# Table of volume per atom, effective electron mass and band gap for crystals that contain magnesium

For 13 crystals that contain magnesium, the volume per atom, effective electron mass and band gap were calculated with LDA using CP2K, and the results are given below.

| crystal | structure | volume per atom (Å³) | electron mass (mₑ) | band gap (eV) |
|---|---|---|---|---|
| CaMgSiCO6 | R3 | 11.14 | 0.75 | 4.3 |
| MgZn2O3 | C2/m | 9.41 | 0.25 | 1.8 |
| MgZnO2 | R3m | 11.63 | 0.23 | 1.6 |
| MgSe | rock salt | 20.16 | 0.27 | 1.5 |
| MgSe2 | Pa-3 | 21.90 | 0.58 | 1.5 |
| Mg3ZnTeS3 | Amm2 | 23.78 | 0.20 | 1.5 |
| Mg4TeSe3 | R3m | 27.59 | 0.17 | 1.3 |
| MgZnSiGeP4 | I-4 | 19.82 | 0.49 | 1.3 |
| CaMgGaAgSe4 | I-4 | 26.52 | 0.15 | 1.3 |
| Y2MgP2Br2 | R3m | 27.17 | 0.34 | 1.0 |
| MgTe2 | Pa-3 | 28.66 | 0.39 | 0.9 |
| MgZn2SnO4 | Cm | 11.95 | 0.22 | 0.9 |
| KMgBi | P4/nmm | 31.78 | 0.06 | 0.5 |

Where the volume per atom is larger, the band gap is mostly smaller. The tendency does not hold for Mg3ZnTeS3 and MgZn2SnO4. Although the volume per atom of Mg3ZnTeS3, 23.78 Å³, is larger than that of MgZn2SnO4, 11.95 Å³, its band gap of 1.5 eV is larger than the 0.9 eV of MgZn2SnO4.

With LDA, calculated band gaps usually fall below measured values.